I ran PBEsol calculations in the unnamed plane-wave code for 9 films with (11-20) faces that contain arsenic, and the table gives the mean nearest-neighbour distance, electron affinity and ionisation energy that came out of them.

```
crystal             crystal structure    film  mean nearest-neighbour distance (Å)  electron affinity (eV)  ionisation energy (eV)
Cs4CdAsP(11-20)                   R3m   9.3 Å                                3.022                    2.13                   2.542
Sr2Au2AsP(11-20)                P-6m2   4.4 Å                                2.625                    2.94                   3.659
In2SbAs(11-20)                    R3m   6.7 Å                                2.702                    4.51                   4.767
In4As2PN(11-20)                   R3m   6.1 Å                                2.411                    4.47                   5.015
AlInAsP(11-20)                    R3m  12.2 Å                                2.437                    4.17                   5.159
AlInAs2(11-20)                    R3m   6.2 Å                                2.490                    4.81                   5.183
CuSiAsS(11-20)                    R3m   7.5 Å                                2.215                    4.78                   5.204
AlGa2In2As5(11-20)                R3m   4.1 Å                                2.443                    3.71                   5.291
CoAs2O6(11-20)                  P-31m   4.8 Å                                1.787                    5.97                   6.213
```

As a tendency, the ionisation energy falls as the mean nearest-neighbour distance rises in this table. AlInAs2(11-20) and In4As2PN(11-20) go against this: with 2.490 Å against 2.411 Å, AlInAs2(11-20) has the larger mean nearest-neighbour distance, while its ionisation energy (5.183 eV) is higher than that of In4As2PN(11-20) (5.015 eV). I find the largest mean nearest-neighbour distance for Cs4CdAsP(11-20), 3.022 Å, and the smallest for CoAs2O6(11-20), 1.787 Å.